For 11 crystals that contain selenium I have put together the Young's modulus and volume per atom below. None of these numbers are measured. They come from Stillinger-Weber calculations run in LAMMPS.

```
crystal	structure	Young's modulus (GPa)	volume per atom (Å³)
Zn6Hg2SeS7	P3m1	75.15	21.474
Zn4CdSe2S3	Cm	90.89	22.046
Zn8TeSe3S4	Pm	84.42	22.157
Zn4TeSe2S	I-4	87.11	23.543
Zn3Cd2Se4S	R3m	83.31	24.110
Zn5Cd5Se8S2	Cm	82.42	24.522
Cd2HgSe2S	P3m1	73.78	26.855
ZnCd3TeSe2S	Cm	77.29	27.114
CdHg3TeSeS2	Amm2	57.14	27.812
Cd4TeSe2S	Pm	73.78	28.387
Cd2Hg2TeSe3	P3m1	58.17	29.307
```

The volume per atom and the Young's modulus mostly move in opposite directions here, with a larger volume per atom usually meaning a lower Young's modulus. Compare Zn4TeSe2S with Zn6Hg2SeS7: the volume per atom is 23.543 Å³ for Zn4TeSe2S and 21.474 Å³ for Zn6Hg2SeS7, so Zn4TeSe2S has the larger volume per atom. Even so, its Young's modulus of 87.11 GPa is higher than the 75.15 GPa of Zn6Hg2SeS7.